For 6 crystals of the WC type, the table gives the lattice parameter a, Fermi velocity and density of states near the Fermi level as calculated with revPBE using GPAW. The mean atomic mass is not a calculated result but follows from the formula.

```
crystal	a (Å)	mean atomic mass (u)	mean Fermi velocity (×10⁵ m/s)	DOS within 0.2 eV of the Fermi level (states/eV per atom)
AlPt	3.00	111.03	9.112	0.272
AlRu	2.90	64.03	5.904	0.560
AlCo	2.75	42.96	4.438	0.636
VAl	2.78	38.96	3.470	0.713
NbP	3.34	61.94	3.058	0.264
YTe	4.14	108.25	2.653	1.368
```

YTe has the largest lattice parameter a in the table (4.14 Å). The smallest belongs to AlCo (2.75 Å). Crystals with a higher mean atomic mass tend to have a larger lattice parameter a, though not in every case. AlPt has a higher mean atomic mass than NbP (111.03 u against 61.94 u). Its lattice parameter a, at 3.00 Å, is nevertheless smaller than the 3.34 Å of NbP.